Computed mean nearest-neighbour distance and band gap for films that contain sulfur

Calculated mean nearest-neighbour distance and band gap (method PBE, code VASP 6.6.1) are tabulated for 10 films that contain sulfur.

| crystal | crystal structure | film | mean nearest-neighbour distance (Å) | band gap (eV) |
|---|---|---|---|---|
| Ni2SeS(11-20) | P-6m2 | 5.4 Å | 2.29 | 0.000 |
| LiNbS3(11-20) | R3c | 9.5 Å | 2.31 | 1.202 |
| PdPtS2(100) | – | 9 Å, S at the surface | 2.30 | 0.165 |
| NiSbS(001) | P2_13 | 8.9 Å | 2.37 | 0.000 |
| Cd2SeS(11-20) | – | 8 Å, Se at the surface | 2.56 | 1.783 |
| Cd3SeS2(11-20) | P3m1 | 8.5 Å | 2.53 | 1.549 |
| Cd2TeS(11-20) | – | 8 Å, Te at the surface | 2.61 | 1.828 |
| NiCuTeS(10-10) | – | 7 Å, S at the surface | 2.51 | 0.000 |
| GaW4S8(001) | F-43m | 14.7 Å | 2.34 | 0.000 |
| GaAuTeS(11-20) | R3m | 6.4 Å | 2.39 | 0.468 |

Of the entries, 3 contain cadmium. Their mean band gap is 1.720 eV, compared with 0.262 eV for the remainder. A larger band gap mostly goes with a larger mean nearest-neighbour distance. LiNbS3(11-20) has a larger band gap than NiCuTeS(10-10), 1.202 eV against 0.000 eV, but a smaller mean nearest-neighbour distance, 2.31 Å against 2.51 Å. This runs against the trend.